### Films that contain strontium: band gap, density of states near the Fermi level, work function and surface energy

The table lists band gap, density of states near the Fermi level, work function and surface energy for 9 films that contain strontium. All values were calculated at the r2SCAN level with GPAW.

<table>
<tr><th>crystal</th><th>crystal structure</th><th>film</th><th>band gap (eV)</th><th>DOS within 0.2 eV of the Fermi level (states/eV per atom)</th><th>work function (eV)</th><th>surface energy (J/m²)</th></tr>
<tr><td>SrCu2As2(100)</td><td>I4/mmm</td><td>8.3 Å</td><td>0.00</td><td>0.26</td><td>3.5</td><td>0.844</td></tr>
<tr><td>SrAl2GaAs(11-20)</td><td>P3m1</td><td>6.4 Å</td><td>0.00</td><td>0.30</td><td>3.8</td><td>0.693</td></tr>
<tr><td>SrAlGe(11-20)</td><td>P-6m2</td><td>12.9 Å</td><td>0.00</td><td>0.32</td><td>3.7</td><td>0.822</td></tr>
<tr><td>SrCu2Sb2(100)</td><td>P4/nmm</td><td>4.5 Å</td><td>0.00</td><td>0.38</td><td>3.9</td><td>0.588</td></tr>
<tr><td>SrSi2(110)</td><td>I4_1/amd</td><td>10.9 Å</td><td>0.00</td><td>0.38</td><td>3.3</td><td>0.728</td></tr>
<tr><td>SrAlSi(11-20)</td><td>P-6m2</td><td>8.5 Å</td><td>0.00</td><td>0.43</td><td>3.7</td><td>0.977</td></tr>
<tr><td>SrAuSi3(100)</td><td>I4mm</td><td>4.4 Å</td><td>0.00</td><td>0.48</td><td>4.1</td><td>0.768</td></tr>
<tr><td>SrAl4(100)</td><td>I4/mmm</td><td>6.6 Å</td><td>0.00</td><td>0.52</td><td>3.9</td><td>0.909</td></tr>
<tr><td>SrZrPI(11-20)</td><td>R3m</td><td>6.1 Å</td><td>0.00</td><td>0.62</td><td>2.4</td><td>0.608</td></tr>
</table>

The surface energy ranges from 0.588 J/m² for SrCu2Sb2(100) to 0.977 J/m² for SrAlSi(11-20). In these crystals, work function and surface energy do not appear to be related in any clear way.